Density and volume per atom of crystals of four elements, calculated

Calculated values of density and volume per atom follow for 11 crystals of four elements. Method: PET-OMAD-S. Program: UPET. Mean atomic mass comes from the chemical formula, not from the calculations.

| crystal | structure | density (g/cm³) | mean atomic mass (u) | volume per atom (Å³) |
|---|---|---|---|---|
| ZnCd6Te6Se | Cm | 5.803 | 113 | 32.4 |
| AlIn4Sb2As3 | R3m | 5.353 | 95 | 29.6 |
| Ga4SbAs2P | Cm | 5.168 | 73 | 23.4 |
| BeAg2SiS4 | P1 | 4.248 | 48 | 18.6 |
| Nb2PNO | P2/m | 4.756 | 49 | 17.2 |
| Hf2Ru3MoSi3 | Amm2 | 10.509 | 93 | 14.8 |
| Ta3Nb3P4N2 | C2 | 9.632 | 81 | 14.0 |
| Hf3Ti2NbN6 | C2/m | 10.554 | 67 | 10.6 |
| MgSnB2O6 | R-3 | 4.497 | 26 | 9.6 |
| HfSi2GeO8 | Pm | 6.453 | 36 | 9.3 |
| ScGa2B3N6 | P3m1 | 4.660 | 25 | 8.9 |

The volume per atom ranges from 8.9 Å³ for ScGa2B3N6 to 32.4 Å³ for ZnCd6Te6Se. The trend is positive. Crystals whose volume per atom is larger usually show a higher mean atomic mass. BeAg2SiS4 and Ta3Nb3P4N2 do not fit. With 18.6 Å³ against 14.0 Å³, BeAg2SiS4 has the larger volume per atom. Its mean atomic mass, 48 u, is nonetheless lower than that of Ta3Nb3P4N2, 81 u.